# Data brief: band gaps of crystals that contain potassium

Below are band gaps of 10 crystals that contain potassium. None of the values is measured. They were computed in VASP with r2SCAN. All crystal structures come from an earlier relaxation with PBE. The mean atomic mass is not a calculated result. It follows from the formula. Whether each crystal can be made is not shown here. Some are purely hypothetical.

| crystal | mean atomic mass (u) | band gap (eV) |
|---|---|---|
| K2HCl (R-3m) | 28.7 | 4.207 |
| KAs4IO6 (P6/mmm) | 46.8 | 2.821 |
| KLiHfN2 (P-4m2) | 50.5 | 2.110 |
| K4I2O (I4/mmm) | 60.9 | 1.699 |
| K4ZnP2 (R-3m) | 40.5 | 1.272 |
| KHf2BiO6 (Fm-3m) | 70.1 | 1.165 |
| KZn4SbO3 (P-6m2) | 52.3 | 0.338 |
| KZn4BiO3 (P-6m2) | 62.0 | 0.000 |
| KCu4As2 (R-3m) | 63.3 | 0.000 |
| KHf2BiSe6 (P4/mmm) | 107.9 | 0.000 |

The trend is negative. A higher mean atomic mass usually comes with a smaller band gap. Not every pair fits. For KLiHfN2, the mean atomic mass is 50.5 u, higher than the 40.5 u of K4ZnP2. Its band gap of 2.110 eV is larger than the 1.272 eV of K4ZnP2.